The density, bulk modulus, Poisson's ratio and shear modulus in this table were calculated for 6 crystals that contain lithium with optB88-vdW. The calculations were run in SIESTA.

| crystal | structure | density (g/cm³) | bulk modulus (GPa) | Poisson's ratio | shear modulus (GPa) |
|---|---|---|---|---|---|
| Li2AgI3 | Cmc2_1 | 4.06 | 18.4 | 0.4084 | 3.58 |
| LiBiCl4 | C2/m | 3.96 | 23.6 | 0.2921 | 11.38 |
| LiMg | CsCl type | 1.28 | 29.6 | 0.2275 | 19.74 |
| BaLiAs | P-6m2 | 4.45 | 35.5 | 0.2247 | 23.95 |
| LiMgAgSn | F-43m | 5.55 | 53.9 | 0.3852 | 13.41 |
| Li2PbAsN | P4/mmm | 6.03 | 57.9 | 0.3026 | 26.34 |

At 6.03 g/cm³, the density of Li2PbAsN is the highest listed here. The lowest value, 1.28 g/cm³, is that of LiMg. Where the density is higher, the bulk modulus is mostly higher as well. Li2AgI3 goes against this trend. Its density is higher than that of LiMg, 4.06 g/cm³ against 1.28 g/cm³. Yet its bulk modulus is lower, 18.4 GPa against 29.6 GPa.